Data on point defects in crystals that contain germanium: distance to the site's neighbours and change in volume per atom

All distance to the site's neighbours and change in volume per atom values for the 7 point defects in crystals that contain germanium below were calculated in SIESTA 5.4.2 at the vdW-DF-C09 level.

```
crystal,crystal structure,defect,mean distance to neighbours (Å),change in volume (%)
Tl2CdGeTe4,I-42m,12.5% Pb,3.50,-1.5
Si5GeSn4,Cm,12.5% Sb,2.68,0.7
SiGe5Sn2,P3m1,12.5% In,2.58,-0.1
SiGe,Imm2,10% As,2.52,0.3
CaNiGeH,P4/nmm,25% Ga,2.38,0.2
GeO2,rutile,25% Pb,2.13,12.7
TiGeN2O,Cm,8.33% C,2.06,1.9
```

In general, a larger distance to the site's neighbours goes along with a smaller change in volume per atom in this set. Si5GeSn4 with 12.5% Sb and CaNiGeH with 25% Ga go against this: Si5GeSn4 with 12.5% Sb has the larger distance to the site's neighbours of the two (2.68 Å against 2.38 Å), yet its change in volume per atom is larger (0.7 % against 0.2 %). At one end of the range stands Tl2CdGeTe4 with 12.5% Pb, whose distance to the site's neighbours of 3.50 Å is the largest in the table, and at the other end TiGeN2O with 8.33% C, with 2.06 Å.